Listed below are the band gap, electron affinity and ionisation energy of 7 films that contain zinc. All values were obtained from calculations with HSE06+D3(BJ) in VASP 6.6.1. The structures used here were obtained beforehand by relaxation with PBE.

```
crystal         crystal structure    film  band gap (eV)  electron affinity (eV)  ionisation energy (eV)
MgZnO2(11-20)                P3m1   6.6 Å            3.8                    3.13                    6.95
ZnCd2S3(11-20)               P3m1   6.1 Å            2.9                    3.66                    6.60
Zn2CdSe2S(010)                 Cm   6.1 Å            2.8                    3.56                    6.39
ZnSe(10-10)              wurtzite  10.5 Å            2.7                    3.62                    6.32
ZnGeN2(11-20)                 R3m   9.7 Å            1.2                    4.87                    6.07
ZnCdTe2(11-20)                R3m   9.0 Å            2.3                    3.51                    5.81
Mg3ZnO4(010)                 C2/m   7.6 Å            2.7                    2.91                    5.65
```

A higher ionisation energy tends to go with a larger band gap in this table. An exception is found in ZnGeN2(11-20) and Mg3ZnO4(010): ZnGeN2(11-20) has the higher ionisation energy of the two (6.07 eV against 5.65 eV), yet its band gap is smaller than that of Mg3ZnO4(010) (1.2 eV against 2.7 eV).